**Crystals of space group R3m that contain antimony and their calculated band gaps**

For this numerical experiment the band gaps of 11 crystals of space group R3m that contain antimony were calculated with HSE06, using the unnamed code, and the results are collected in the following table. All calculations start from crystal structures that had been relaxed beforehand with r2SCAN. The mean atomic mass in the table is not a result of the calculations but follows directly from the chemical formula.

| crystal | mean atomic mass (u) | band gap (eV) |
|---|---|---|
| Ga5SbAs3P | 72.61 | 0.5 |
| In2SbN | 91.35 | 0.0 |
| AlGaIn3Sb5 | 105.00 | 0.3 |
| In4SbAs2P | 95.23 | 0.0 |
| Al7Sb3As4 | 60.99 | 1.2 |
| Al7Sb2As2P3 | 48.23 | 0.8 |
| In5SbAs3P | 95.16 | 0.0 |
| B5SbAs3P | 43.16 | 1.1 |
| Al5SbAs3P | 51.24 | 1.0 |
| B5SbAsP3 | 34.37 | 0.7 |
| Ga4In3Sb7 | 105.41 | 0.2 |

A general tendency emerges from the data, in that a smaller band gap is usually found in crystals with a higher mean atomic mass. One pair that departs from this trend is Al7Sb3As4 and B5SbAsP3. Although the mean atomic mass of Al7Sb3As4 is higher (60.99 u compared with 34.37 u), its band gap of 1.2 eV is larger than the 0.7 eV found for B5SbAsP3.

The series B5SbAs3P 1.1 eV, Al5SbAs3P 1.0 eV, Ga5SbAs3P 0.5 eV, In5SbAs3P 0.0 eV differs only in one element, which moves down a group of the periodic table, and the band gap drops with every step. For the 5 crystals that contain indium, the mean band gap is 0.1 eV, and for all other crystals in the table it is 0.9 eV.